**Calculated shear modulus, transverse speed of sound and elastic constant C44 of crystals that contain iron**

Calculations with SevenNet-0 in SevenNet give the shear modulus, transverse speed of sound and elastic constant C44 of the 16 crystals that contain iron listed in the table below.

| crystal | shear modulus (GPa) | transverse speed of sound (km/s) | C44 (GPa) |
|---|---|---|---|
| FeAuSe2 (R3m) | 10.3 | 1.2 | 10.10 |
| HfFePb (P-62m) | 26.5 | 1.5 | 15.94 |
| FeRuBi2O6 (R3) | 27.1 | 1.8 | 30.63 |
| InFeCo2 (Heusler) | 43.1 | 2.2 | 55.68 |
| ZrFeO3 (R3c) | 44.6 | 2.9 | 45.60 |
| YFePt4 (P-6m2) | 45.1 | 1.8 | 34.46 |
| FePd (WC type) | 45.7 | 2.2 | 44.77 |
| TiFeSb (half-Heusler) | 48.9 | 2.6 | 43.72 |
| Fe2Rh2N (P4/mmm) | 55.5 | 2.5 | 25.07 |
| FeCo3Ni3Pd (P-4m2) | 57.5 | 2.5 | 90.95 |
| BeFeCoSi (F-43m) | 60.2 | 3.0 | 78.01 |
| Cd2Fe6CN (P4/mmm) | 61.8 | 2.7 | 46.22 |
| CrFeO3 (R3c) | 65.2 | 3.6 | 70.21 |
| Fe2Co5Ni3 (P3m1) | 66.5 | 2.7 | 38.46 |
| Al2FeRu (P4/mmm) | 70.0 | 3.2 | 97.83 |
| HfFeIr6 (Fm-3m) | 77.8 | 2.0 | 101.43 |

Crystals with a higher shear modulus tend to have a higher elastic constant C44 as well, though the rule is not without exceptions. One departure from the rule is found in Fe2Rh2N, whose shear modulus of 55.5 GPa is higher than the 43.1 GPa of InFeCo2, while its elastic constant C44 of 25.07 GPa is lower than the 55.68 GPa of InFeCo2. Fe2Co5Ni3 and FeCo3Ni3Pd also do not follow the tendency. With 66.5 GPa, the shear modulus of Fe2Co5Ni3 is higher than the 57.5 GPa of FeCo3Ni3Pd, while the elastic constant C44 of Fe2Co5Ni3, 38.46 GPa, is lower than that of FeCo3Ni3Pd, 90.95 GPa. Of all the crystals in the table, HfFeIr6 has the highest shear modulus, 77.8 GPa, and FeAuSe2 the lowest, 10.3 GPa.